# Substitution energy and distance to the site's neighbours of phosphorus-doped crystals

The substitution energy and distance to the site's neighbours of 8 phosphorus-doped crystals are shown below. They were computed with VASP at the r2SCAN level.

<table>
<tr><th>crystal</th><th>crystal structure</th><th>defect</th><th>substitution energy (eV)</th><th>mean distance to neighbours (Å)</th></tr>
<tr><td>PdTe2</td><td>CdI2 type</td><td>P-doped, cell of 27 atoms</td><td>0.833</td><td>2.45</td></tr>
<tr><td>HfTiS4</td><td>Pc</td><td>P-doped, cell of 24 atoms</td><td>2.057</td><td>2.53</td></tr>
<tr><td>Tl5Te3</td><td>I4/mcm</td><td>P-doped, cell of 32 atoms</td><td>1.848</td><td>3.44</td></tr>
<tr><td>Si3Ge</td><td>P3m1</td><td>P-doped, cell of 36 atoms</td><td>0.535</td><td>2.37</td></tr>
<tr><td>ZrHfAl4C5</td><td>R3m</td><td>P-doped, cell of 33 atoms</td><td>0.217</td><td>2.29</td></tr>
<tr><td>PaSO</td><td>half-Heusler</td><td>P-doped, cell of 24 atoms</td><td>1.399</td><td>2.63</td></tr>
<tr><td>ZrTi2C3</td><td>P-3m1</td><td>P-doped, cell of 24 atoms</td><td>0.682</td><td>2.39</td></tr>
<tr><td>SnPb3Te3Se</td><td>P4/mmm</td><td>P-doped, cell of 32 atoms</td><td>1.752</td><td>2.99</td></tr>
</table>

- The table shows a tendency. The larger the distance to the site's neighbours, the higher the substitution energy, in most cases.
- P-doped SnPb3Te3Se and P-doped HfTiS4 are an exception. P-doped SnPb3Te3Se has the larger distance to the site's neighbours (2.99 Å against 2.53 Å). Yet its substitution energy is lower, at 1.752 eV against 2.057 eV.
- The lowest substitution energy is found for P-doped ZrHfAl4C5, with 0.217 eV. The highest is found for P-doped HfTiS4, with 2.057 eV.

Only neutral defects are considered. The pure elements serve as the source and sink of the exchanged atoms.